# Results for crystals that contain copper: volume per atom, density and Fermi velocity

Below are the volume per atom, density and Fermi velocity for 8 crystals that contain copper. I obtained every value from PW91 calculations run in Quantum ESPRESSO.

| crystal | structure | volume per atom (Å³) | density (g/cm³) | mean Fermi velocity (×10⁵ m/s) |
|---|---|---|---|---|
| InCu | CsCl type | 17.798 | 8.320 | 11.26 |
| LaCu2 | P6/mmm | 20.820 | 7.072 | 5.34 |
| MgCuSn | half-Heusler | 20.259 | 5.644 | 9.72 |
| CuBi | NiAs type | 21.894 | 10.335 | 8.61 |
| AlCu | NiAs type | 15.566 | 4.829 | 9.49 |
| CuPt3 | Pmmm | 14.832 | 18.160 | 2.65 |
| NbCu | NiAs type | 16.653 | 7.800 | 2.55 |
| CuSn | NiAs type | 19.324 | 7.831 | 11.04 |

Knowing the Fermi velocity of a crystal here tells me little about its volume per atom.

Volumes from PW91 are usually slightly larger than measured ones, which makes the densities slightly too low.